**Computed density of states near the Fermi level, surface energy and mean nearest-neighbour distance for films that contain hafnium**

The values below are calculated with PBE in VASP 6.6.1 and cover the density of states near the Fermi level, surface energy and mean nearest-neighbour distance of 14 films that contain hafnium.

| crystal | crystal structure | film | DOS within 0.2 eV of the Fermi level (states/eV per atom) | surface energy (J/m²) | mean nearest-neighbour distance (Å) |
|---|---|---|---|---|---|
| MgHf(11-20) | WC type | 6.1 Å | 1.33 | 1.3 | 2.932 |
| Hf5Te4(001) | I4/m | 5.7 Å | 0.79 | 1.0 | 2.865 |
| HfGa(11-20) | WC type | 7.8 Å | 0.88 | 1.3 | 2.843 |
| HfTiGe2(010) | Amm2 | 7.6 Å | 0.79 | 1.6 | 2.687 |
| ZrHfSi2(010) | Pmc2_1 | 15.9 Å | 0.59 | 2.3 | 2.582 |
| HfSi2(001) | Cmcm | 9.1 Å | 0.35 | 1.5 | 2.535 |
| ZrHf4N5(010) | Immm | 4.5 Å | 0.45 | 1.5 | 2.223 |
| ZrHf2C3(10-10) | P-3m1 | 11.4 Å | 0.49 | 3.8 | 2.223 |
| ZrHfCN(110) | P4/mmm | 9.2 Å | 0.20 | 1.4 | 2.220 |
| HfNbC2(11-20) | R-3m | 4.8 Å | 0.56 | 3.4 | 2.198 |
| Hf4CN3(010) | C2/m | 8.1 Å | 0.51 | 3.0 | 2.181 |
| HfTiC(100) | Cmmm | 7.1 Å | 1.06 | 2.2 | 2.155 |
| HfMoCN(11-20) | P3m1 | 4.5 Å | 0.76 | 2.6 | 2.084 |
| HfTiN(100) | Pmn2_1 | 4.7 Å | 1.02 | 2.3 | 2.026 |

The data show a broad trend in which the mean nearest-neighbour distance is smaller where the surface energy is higher. Compared with HfTiC(100), ZrHf2C3(10-10) has a higher surface energy (3.8 J/m² against 2.2 J/m²) but a larger mean nearest-neighbour distance (2.223 Å against 2.155 Å), contrary to the trend.

ZrHfSi2(010) and ZrHfCN(110) form a further counterexample. Although ZrHfSi2(010) has the higher surface energy (2.3 J/m² versus 1.4 J/m²), it has a larger mean nearest-neighbour distance, with 2.582 Å against 2.220 Å for ZrHfCN(110). With 2.932 Å, MgHf(11-20) tops the table in mean nearest-neighbour distance, and HfTiN(100) comes last with 2.026 Å.